Using MACE 0.3.16 with MACE-MPA-0, the density and volume per atom of 8 crystals of space group P-4m2 were calculated, and they are listed in the following table. The mean atomic mass in the table is not a calculated result but follows directly from the formula.

| crystal | density (g/cm³) | mean atomic mass (u) | volume per atom (Å³) |
|---|---|---|---|
| AlGa7N8 | 5.635 | 39.19 | 11.550 |
| NbFeCo3Cu3 | 8.806 | 64.52 | 12.166 |
| BiSbO4 | 8.430 | 65.79 | 12.960 |
| Fe2Co3Pt3 | 13.664 | 109.22 | 13.273 |
| Mg3Cu8Pd | 6.727 | 57.31 | 14.146 |
| HfTiNi2Si2 | 7.280 | 66.65 | 15.202 |
| Hf2Ni2SiGe | 9.728 | 95.85 | 16.361 |
| Ti2Pt2SnPb | 10.860 | 135.30 | 20.688 |

As a tendency, the volume per atom increases with the mean atomic mass, so crystals with a higher mean atomic mass mostly show a larger volume per atom. The tendency does not hold for BiSbO4 and Mg3Cu8Pd. Although the mean atomic mass of BiSbO4 is higher (65.79 u against 57.31 u), its volume per atom is smaller (12.960 Å³ against 14.146 Å³). Fe2Co3Pt3 and HfTiNi2Si2 form another exception: Fe2Co3Pt3 has the higher mean atomic mass (109.22 u against 66.65 u), but its volume per atom of 13.273 Å³ is smaller than the 15.202 Å³ of HfTiNi2Si2.